Calculated gap between filled and empty levels, defect formation energy and maximum shift of a host atom for oxygen vacancies

Listed here are the gap between filled and empty levels, defect formation energy and maximum shift of a host atom of 10 oxygen vacancies. All values were obtained from PBEsol calculations run in the unnamed plane-wave code.

| crystal | crystal structure | defect | gap between filled and empty levels (eV) | defect formation energy (eV) | max. shift of a host atom (Å) |
|---|---|---|---|---|---|
| ScAlIn2O6 | P-6m2 | O vacancy (next to 3 Al), cell of 39 atoms | 0.4 | 6.0 | 0.049 |
| Mg2Pd3O8 | P6_3mc | O vacancy (next to 3 Pd), cell of 25 atoms | 0.0 | 1.6 | 0.059 |
| ScAl3O6 | R3 | O vacancy (site 1 of 2), cell of 39 atoms | 2.6 | 6.8 | 0.061 |
| Y2ScAlO6 | R3 | O vacancy (next to 1 Al, 1 Sc and 2 Y), cell of 39 atoms | 1.5 | 6.6 | 0.066 |
| ZrTiPb2O6 | Pmm2 | O vacancy (next to 2 Zr), cell of 29 atoms | 0.7 | 5.1 | 0.154 |
| MgZnO2 | P4/mmm | O vacancy (next to 4 Mg and 2 Zn), cell of 31 atoms | 1.5 | 5.6 | 0.206 |
| Zn3AlInO6 | R3m | O vacancy (site 6 of 6), cell of 32 atoms | 1.0 | 4.1 | 0.253 |
| BaAl2B2O7 | R32 | O vacancy (2-fold site), cell of 47 atoms | 3.5 | 5.5 | 0.325 |
| Ga4SiSnO10 | Amm2 | O vacancy (site 4 of 6), cell of 47 atoms | 1.6 | 4.6 | 0.643 |
| Zr2HfGeO8 | Pm | O vacancy (site 4 of 8), cell of 23 atoms | 3.5 | 3.6 | 0.854 |

Where a crystal has a larger maximum shift of a host atom than another, its gap between filled and empty levels is in most cases larger as well. An exception is found for the O vacancy in Zn3AlInO6 and the O vacancy in ScAl3O6: the O vacancy in Zn3AlInO6 has the larger maximum shift of a host atom of the two (0.253 Å against 0.061 Å), yet its gap between filled and empty levels is smaller (1.0 eV against 2.6 eV).

Only neutral defects are considered. Their energies are for atoms exchanged with the pure elements.